Surface energy and mean nearest-neighbour distance of films with (010) faces that contain silicon

Here are surface energy and mean nearest-neighbour distance of 8 films with (010) faces that contain silicon. Every number comes from a PET-MAD-S 1.6 calculation in UPET 0.3.1.

| crystal | crystal structure | film | surface energy (J/m²) | mean nearest-neighbour distance (Å) |
|---|---|---|---|---|
| TiIrSi(010) | Pnma | 5.8 Å | 2.7 | 2.486 |
| Zr3Ru2WSi3(010) | Amm2 | 17.7 Å | 2.6 | 2.569 |
| PdWSi(010) | Pnma | 7.3 Å | 2.2 | 2.410 |
| WMo3Si8(010) | Immm | 11.7 Å | 2.1 | 2.543 |
| WMoSi4(010) | Cmmm | 7.9 Å | 2.1 | 2.530 |
| SiGeO4(010) | Cc | 13.3 Å | 1.3 | 1.640 |
| SiGeP2(010) | Cm | 5.2 Å | 0.9 | 2.310 |
| Cu2SiSeS2(010) | Imm2 | 5.5 Å | 0.4 | 2.174 |

- In most cases, the crystal with the higher surface energy also has the larger mean nearest-neighbour distance.
- TiIrSi(010) and WMo3Si8(010) do not fit the tendency. The surface energy of TiIrSi(010) is higher (2.7 J/m² against 2.1 J/m²), while its mean nearest-neighbour distance is smaller (2.486 Å against 2.543 Å).
- 4 of the crystals contain tungsten. Their mean surface energy is 2.2 J/m², compared with 1.3 J/m² for the rest.